# Calculated values of density of states near the Fermi level, density, volume per atom and formation energy: crystals of three elements

This entry collects density of states near the Fermi level, density, volume per atom and formation energy for 11 crystals of three elements. The values come from r2SCAN calculations carried out in VASP.

| crystal | DOS within 0.2 eV of the Fermi level (states/eV per atom) | density (g/cm³) | volume per atom (Å³) | formation energy (eV/atom) |
|---|---|---|---|---|
| Al3Sb2N (P3m1) | 0.15 | 4.162 | 22.505 | -0.079 |
| Hg4SnS5 (R-3m) | 0.22 | 8.283 | 21.679 | -0.153 |
| GaCdB4 (Pmmm) | 0.23 | 5.997 | 10.400 | 0.494 |
| In4AuPd (P4/mmm) | 0.32 | 9.281 | 22.742 | -0.397 |
| NaTlSe2 (I-4m2) | 0.37 | 6.096 | 26.237 | -0.340 |
| In3Cu3Sn2 (P4mm) | 0.38 | 8.025 | 19.980 | 0.163 |
| CaIn2Sn (P4/mmm) | 0.46 | 6.165 | 26.153 | -0.401 |
| In2AuSb3 (P-3m1) | 0.52 | 8.216 | 26.675 | -0.053 |
| TaNbP2 (R-3m) | 0.71 | 8.630 | 16.154 | -0.588 |
| Mg2Cu3O5 (Imm2) | 0.75 | 4.636 | 11.434 | -1.457 |
| K2TaI6 (Fm-3m) | 0.94 | 4.558 | 41.313 | -1.150 |

Crystals with a higher formation energy generally have a lower density of states near the Fermi level, though not without exception. In2AuSb3 does not follow this pattern: its formation energy is higher than that of In4AuPd (-0.053 eV/atom against -0.397 eV/atom), yet its density of states near the Fermi level is higher (0.52 states/eV per atom against 0.32 states/eV per atom).

In3Cu3Sn2 and Hg4SnS5 also run against the trend: In3Cu3Sn2 has the higher formation energy (0.163 eV/atom against -0.153 eV/atom), yet its density of states near the Fermi level of 0.38 states/eV per atom is higher than that of Hg4SnS5 (0.22 states/eV per atom). K2TaI6 has the highest density of states near the Fermi level in the table, at 0.94 states/eV per atom, while Al3Sb2N has the lowest, at 0.15 states/eV per atom.